Results for crystals that contain copper: maximum atomic spin moments

The maximum atomic spin moments of 15 crystals that contain copper were computed with VASP 6.6.1, using PBE, and are shown in the following table. Unlike the other columns, the mean atomic mass is taken from the formula, not from the calculations.

```
crystal              max. spin moment of an atom (μB)  mean atomic mass (u)
Y2Ni5Cu5 (Pmmm)                                  0.00                    66
V5Ga4Cu4 (I4/m)                                  0.00                    61
GaCuO2 (Cmmm)                                    0.04                    41
Lu6Fe7Cu16 (Fm-3m)                               2.73                    85
MgCdCu4O6 (Cm)                                   0.28                    41
Na2CuF4 (P2_1/c)                                 0.70                    27
V3Cu3B (Fd-3m)                                   0.00                    51
NiCu3Ir2 (P-3m1)                                 0.60                   106
CuHgC2O6 (R-3)                                   0.60                    38
Ni7Cu19Ag2 (P4/mmm)                              0.00                    65
Fe5CuSe6 (R-3)                                   2.64                    68
CoCu3 (P-6m2)                                    1.57                    62
Ti4Al4NiCu3 (Pm)                                 0.82                    46
CoNi2Cu4Pt (P4/mmm)                              1.73                    78
La2Ni3Cu9As7 (P-6)                               0.00                    74
```

We see no clear connection between the maximum atomic spin moment and the mean atomic mass of these crystals.

A word of caution: some of the crystals listed here exist only on paper, and calculations of this kind do not show whether all of them can be made.